### The lattice parameter c and mean nearest-neighbour distance of crystals with the rutile structure

Listed below are 13 crystals with the rutile structure with their lattice parameter c and mean nearest-neighbour distance, each worked out in GPAW 26.7.0 with PBEsol.

```
crystal	c (Å)	mean nearest-neighbour distance (Å)
CdCl2	3.892	2.5900
GeS2	3.507	2.3535
SbO2	3.343	2.1257
VSe2	3.295	2.4086
Zr2N	3.270	2.2465
Hf2N	3.232	2.2157
WS2	3.168	2.3544
VS2	3.135	2.2795
RhO2	3.096	1.9466
RuO2	3.088	1.9306
Ti2N	3.008	2.0612
MnO2	2.846	1.8743
SiO2	2.693	1.7744
```

As a rule of thumb, the mean nearest-neighbour distance tends to be larger where the lattice parameter c is larger. There are exceptions. Not every crystal fits, though. SbO2 has a larger lattice parameter c than WS2 (3.343 Å against 3.168 Å), yet a smaller mean nearest-neighbour distance (2.1257 Å against 2.3544 Å).

With only one element changing down its group, the lattice parameter c wanders up and down: Ti2N 3.008 Å, Zr2N 3.270 Å, Hf2N 3.232 Å. Looking down the lattice parameter c column, the largest value belongs to CdCl2 (3.892 Å) and the smallest to SiO2 (2.693 Å).